Elastic constant C11, elastic constant C13, lattice parameter a and elastic constant C33 of crystals of space group P3m1 that contain chlorine

For 9 crystals of space group P3m1 that contain chlorine, this entry gives elastic constant C11, elastic constant C13, lattice parameter a and elastic constant C33 as obtained from PET-MAD-S 1.6+D3(BJ) calculations in UPET.

```
crystal,C11 (GPa),C13 (GPa),a (Å),C33 (GPa)
Zn2BrCl3,80,8.65,3.5936,25.68
Mg2BrCl3,76,6.99,3.6723,30.68
Zn3CdBr2Cl6,71,8.71,3.6536,27.01
CuBiAsCl,61,7.43,3.8816,37.60
CuBiSbCl,60,21.04,3.9823,57.37
ZnCd3Br2Cl6,59,10.22,3.7917,25.55
Cd2BrCl3,58,11.10,3.8680,25.34
Ca2BrCl3,50,8.77,4.1161,20.30
CuAgBrCl,45,42.35,3.9863,71.68
```

In most cases, a crystal whose elastic constant C11 is higher has a smaller lattice parameter a. Against the trend, CuBiAsCl combines a higher elastic constant C11 than ZnCd3Br2Cl6 (61 GPa versus 59 GPa) with a larger lattice parameter a (3.8816 Å versus 3.7917 Å). A mean lattice parameter a of 3.6796 Å holds for the 3 crystals that contain zinc. For the remaining crystals it is 3.9178 Å.

As with all calculations of this kind, the results do not show whether each crystal can be made, and some exist only on paper.